**Table of net spin moments per atom for crystals that contain tellurium**

Here 7 crystals that contain tellurium are listed with net spin moments per atom. These values were calculated in VASP with optB86b-vdW. The crystal structures had been relaxed beforehand with PBE+D3(BJ). The mean atomic mass is taken from the formula, not from the calculations.

| crystal | mean atomic mass (u) | net moment per atom (μB) |
|---|---|---|
| VSnTe4 (P2/m) | 113.3 | 0.000 |
| VSbTe4 (P6_3/mmc) | 113.9 | 0.182 |
| VWTe2S2 (P-6m2) | 92.4 | 0.159 |
| VTe2 (CdI2 type) | 102.0 | 0.203 |
| VMoTe2S2 (P-6m2) | 77.7 | 0.161 |
| VWTe2Se2 (P3m1) | 108.0 | 0.136 |
| VSnTe2S2 (P-6m2) | 81.5 | 0.137 |

The net spin moment per atom does not follow the mean atomic mass in any clear way here. The net spin moment per atom ranges from 0.000 μB for VSnTe4 to 0.203 μB for VTe2. The mean atomic mass hardly separates VSnTe4 (113.3 u) from VSbTe4 (113.9 u). The net spin moment per atom does, at 0.000 μB against 0.182 μB.